## Calculated density, maximum zone-centre phonon frequency without LO shift and minimum optical phonon frequency for crystals that contain iridium

The following 10 crystals that contain iridium were calculated with PET-OMAD-S in UPET 0.3.1. The table gives their density, maximum zone-centre phonon frequency without LO shift and minimum optical phonon frequency. No calculation is needed for the mean atomic mass, which is fixed by the formula.

| crystal | density (g/cm³) | mean atomic mass (u) | max. phonon at Γ, no LO shift (cm⁻¹) | min. optical phonon at Γ (cm⁻¹) |
|---|---|---|---|---|
| Li2ZnIr (F-43m) | 8.73 | 67.87 | 424.87 | 170 |
| Li2CdIr (F-43m) | 8.79 | 79.63 | 373.47 | 146 |
| TiIrSb (half-Heusler) | 10.49 | 120.62 | 219.65 | 181 |
| ZrIrSb (half-Heusler) | 10.79 | 135.07 | 196.88 | 162 |
| Ti2IrMo (Heusler) | 10.82 | 95.98 | 261.67 | 182 |
| IrRuSi2 (P4/mmm) | 11.41 | 87.36 | 426.46 | 96 |
| Cu2Ir (P-3m1) | 14.12 | 106.44 | 245.06 | 94 |
| ZrZnIr2 (Heusler) | 14.62 | 135.26 | 216.31 | 148 |
| IrRu2 (CdI2 type) | 16.07 | 131.45 | 235.12 | 114 |
| Au3Pd2Ir (C2/m) | 17.70 | 166.00 | 193.89 | 75 |

Across the table, IrRuSi2 is at the top end of the maximum zone-centre phonon frequency without LO shift range with 426.46 cm⁻¹, and Au3Pd2Ir is at the bottom end with 193.89 cm⁻¹. Ranked by mean atomic mass, the crystals largely fall in the reverse order in maximum zone-centre phonon frequency without LO shift, but the match is not exact. One exception is IrRuSi2 compared with Li2ZnIr. Its mean atomic mass of 87.36 u exceeds the 67.87 u of Li2ZnIr, while its maximum zone-centre phonon frequency without LO shift of 426.46 cm⁻¹ is higher than the 424.87 cm⁻¹ of Li2ZnIr.